Using the unnamed code with PBE, effective hole mass and density were calculated for 9 crystals of three elements. The table gives the results. The mean atomic mass is not a calculated result. It follows directly from the formula.

| crystal | hole mass (mₑ) | mean atomic mass (u) | density (g/cm³) |
|---|---|---|---|
| Ga5In3N8 (P3m1) | 0.3 | 50 | 6.27 |
| ZrPtS4 (Imma) | 0.7 | 69 | 5.25 |
| Sr2CaCl6 (I4/mmm) | 2.2 | 48 | 2.64 |
| Rb3Na2Br5 (I4/mmm) | 1.7 | 70 | 3.09 |
| Sc3Al2N5 (C2/m) | 0.4 | 26 | 4.14 |
| HgPbS2 (P-4m2) | 1.0 | 118 | 6.23 |
| TiSi3C4 (P3m1) | 0.7 | 23 | 3.35 |
| GaAl3N4 (Cm) | 0.7 | 26 | 3.93 |
| InAlN2 (R3m) | 0.3 | 42 | 5.31 |

The 4 crystals that contain nitrogen have a mean effective hole mass of 0.4 mₑ. The others average 1.3 mₑ. In general, the effective hole mass falls as the density rises, with a few departures. Compare HgPbS2 with Sc3Al2N5. The density of HgPbS2 is 6.23 g/cm³, that of Sc3Al2N5 4.14 g/cm³, and yet the effective hole mass of HgPbS2 (1.0 mₑ) is larger than that of Sc3Al2N5 (0.4 mₑ).

PBE usually gives volumes slightly larger than measured, and so densities slightly too low.